### Calculated mean nearest-neighbour distance and density of crystals of space group Pm-3m

Calculated values (PET-MAD-S 1.6, UPET) of the mean nearest-neighbour distance and density are listed for 10 crystals of space group Pm-3m. Unlike the other columns, the mean atomic mass is not a result of the calculations but of the formula.

| crystal | mean atomic mass (u) | mean nearest-neighbour distance (Å) | density (g/cm³) |
|---|---|---|---|
| Ca3AsF3 | 36.0 | 2.6816 | 2.714 |
| Ca3MgF8 | 24.7 | 2.2479 | 3.263 |
| K3AuO | 66.1 | 2.8269 | 3.853 |
| Ca3CdF8 | 32.1 | 2.3484 | 3.978 |
| Mg3CdF8 | 28.1 | 2.1712 | 4.348 |
| Sr3CdF8 | 43.9 | 2.4157 | 4.752 |
| Zn3CdF8 | 38.4 | 2.1915 | 5.781 |
| LiAlAg2 | 62.4 | 2.7241 | 6.631 |
| Pb4TeS3 | 131.6 | 3.0722 | 7.535 |
| Hf3NbC4 | 84.6 | 2.2962 | 11.597 |

In most cases, the crystal with the higher mean atomic mass also has the higher density. An exception: the mean atomic mass of K3AuO is higher than that of Zn3CdF8 (66.1 u against 38.4 u), but its density is lower (3.853 g/cm³ against 5.781 g/cm³). Density is mean atomic mass over volume per atom. For K3AuO the denominator is 28.469 Å³, for Zn3CdF8 it is 11.024 Å³, and this difference outweighs the heavier atoms of K3AuO. Hence K3AuO is less dense than Zn3CdF8.